Data for cobalt-doped crystals: change in volume per atom, distance to the site's neighbours and maximum gap near the Fermi level

In the table below, 13 cobalt-doped crystals are listed together with their change in volume per atom, distance to the site's neighbours and maximum gap near the Fermi level, which were calculated with PBEsol using the unnamed code.

```
crystal     crystal structure                      defect  change in volume (%)  mean distance to neighbours (Å)  max. gap near the Fermi level (eV)
LiO                  P6_3/mmc  Co-doped, cell of 72 atoms                  −0.1                            2.024                                0.59
Ti2Pt2SiGe              P-4m2  Co-doped, cell of 24 atoms                  −1.9                            2.423                                0.85
Si13Sn                     R3  Co-doped, cell of 28 atoms                  −1.7                            2.258                                0.21
AlCuO2               P6_3/mmc  Co-doped, cell of 32 atoms                  −0.4                            1.918                                0.97
Cs4AgAu3O4               Fmm2  Co-doped, cell of 36 atoms                  −0.6                            1.759                                0.75
LiAlO2               P4_12_12  Co-doped, cell of 32 atoms                   1.0                            1.853                                1.42
GaN               zinc blende  Co-doped, cell of 32 atoms                  −0.2                            1.935                                0.95
ZnGa2O4                spinel  Co-doped, cell of 28 atoms                  −1.3                            1.926                                1.29
Mg2C             antifluorite  Co-doped, cell of 48 atoms                  −1.0                            2.289                                0.20
CuPN2                   I-42d  Co-doped, cell of 32 atoms                   1.3                            1.824                                1.49
RuP4                      P-1  Co-doped, cell of 30 atoms                  −1.1                            2.297                                0.34
SiN2                     Pa-3  Co-doped, cell of 48 atoms                   0.3                            1.914                                2.25
ScNiSb           half-Heusler  Co-doped, cell of 48 atoms                   0.0                            2.588                                0.29
```

The largest distance to the site's neighbours in the table is found for Co-doped ScNiSb (2.588 Å), the smallest for Co-doped Cs4AgAu3O4 (1.759 Å). As a rule, the crystals with the larger distance to the site's neighbours are those with the smaller maximum gap near the Fermi level. Co-doped ZnGa2O4 and Co-doped Cs4AgAu3O4 run against this tendency. Although Co-doped ZnGa2O4 has the larger distance to the site's neighbours (1.926 Å, compared with 1.759 Å for Co-doped Cs4AgAu3O4), its maximum gap near the Fermi level of 1.29 eV is larger than the 0.75 eV of Co-doped Cs4AgAu3O4. Co-doped ZnGa2O4 (distance to the site's neighbours 1.926 Å, maximum gap near the Fermi level 1.29 eV) and Co-doped SiN2 (distance to the site's neighbours 1.914 Å, maximum gap near the Fermi level 2.25 eV) agree closely in the first property but not in the second.